The change in volume per atom, substitution energy, density of states near the Fermi level and distance to the site's neighbours of point defects in crystals that contain strontium

The following table lists 9 point defects in crystals that contain strontium together with their change in volume per atom, substitution energy, density of states near the Fermi level and distance to the site's neighbours, values that were obtained from PBEsol calculations carried out in VASP.

| crystal | crystal structure | defect | change in volume (%) | substitution energy (eV) | DOS within 0.4 eV of the Fermi level (states/eV per atom) | mean distance to neighbours (Å) |
|---|---|---|---|---|---|---|
| SrMn2As2 | P-3m1 | Al-doped, cell of 30 atoms | 0.9 | 2.4 | 0.82 | 2.46 |
| SrAuSi3 | I4mm | Pd-doped, cell of 25 atoms | -0.8 | -0.8 | 0.28 | 2.42 |
| SrPd2As2 | I4/mmm | Sn-doped, cell of 25 atoms | 2.0 | 0.1 | 0.43 | 2.69 |
| SrSi2 | I4_1/amd | Ca-doped, cell of 30 atoms | -0.9 | 0.1 | 0.29 | 3.22 |
| BaSrPt2As2 | P-3m1 | Lu-doped, cell of 24 atoms | -3.4 | 0.4 | 0.47 | 3.29 |
| SrLi2 | cubic Laves | La-doped, cell of 48 atoms | -1.8 | 0.6 | 0.83 | 3.72 |
| SrMgCuSb2 | P3m1 | Si-doped, cell of 30 atoms | -1.4 | 1.4 | 0.48 | 2.55 |
| SrPd2Ge2 | I4/mmm | Au-doped, cell of 25 atoms | 0.7 | 0.5 | 0.52 | 2.57 |
| SrPt2 | cubic Laves | Ta-doped, cell of 24 atoms | -1.5 | 3.2 | 0.60 | 3.20 |

The highest substitution energy in the table is found for Ta-doped SrPt2, namely 3.2 eV, and the lowest for Pd-doped SrAuSi3, namely -0.8 eV. There is a general tendency for the density of states near the Fermi level to increase along with the substitution energy: a higher substitution energy usually goes together with a higher density of states near the Fermi level. The comparison between Ta-doped SrPt2 and La-doped SrLi2 does not fit this picture. The substitution energy of Ta-doped SrPt2 is 3.2 eV, higher than the 0.6 eV of La-doped SrLi2, but the density of states near the Fermi level of Ta-doped SrPt2 is lower, at 0.60 states/eV per atom compared with 0.83 states/eV per atom.

The defect energies are those of neutral defects, with atoms exchanged with the pure elements.